This table lists 16 crystals of two elements with their minimum optical phonon frequency, volume per atom and density. All values were calculated with HSE06 in the unnamed code.

| crystal | structure | min. optical phonon at Γ (cm⁻¹) | volume per atom (Å³) | density (g/cm³) |
|---|---|---|---|---|
| GeO2 | Pbcn | 200 | 9.09 | 6.4 |
| TiO2 | P4_2/mnm | 76 | 10.30 | 4.3 |
| V7Cu | I4/mmm | 93 | 12.90 | 6.8 |
| TiSi | Pnma | 177 | 14.56 | 4.3 |
| Ti2Ni | I4/mcm | 116 | 14.62 | 5.8 |
| TiSi | NiAs type | 174 | 14.67 | 4.3 |
| NbPt2 | I4/mmm | 115 | 16.05 | 16.7 |
| RuSn2 | I4/mcm | 92 | 19.26 | 9.7 |
| In2Cu | I4/mcm | 68 | 19.96 | 8.1 |
| TiSe2 | P4_2/mnm | -67 | 22.51 | 5.1 |
| In2S3 | C2/m | -52 | 23.86 | 4.5 |
| InP | wurtzite | 56 | 25.69 | 4.7 |
| SiSn | P6_3mc | 38 | 27.09 | 4.5 |
| Ga2Se3 | I4_1md | 48 | 28.54 | 4.4 |
| BiSb | R3m | 108 | 33.72 | 8.1 |
| CdTe | wurtzite | 30 | 35.37 | 5.6 |

Knowing the density of a crystal here says little about its minimum optical phonon frequency.

Imaginary phonon frequencies are listed as negative numbers in this table. Any such entry shows that the structure is unstable as given.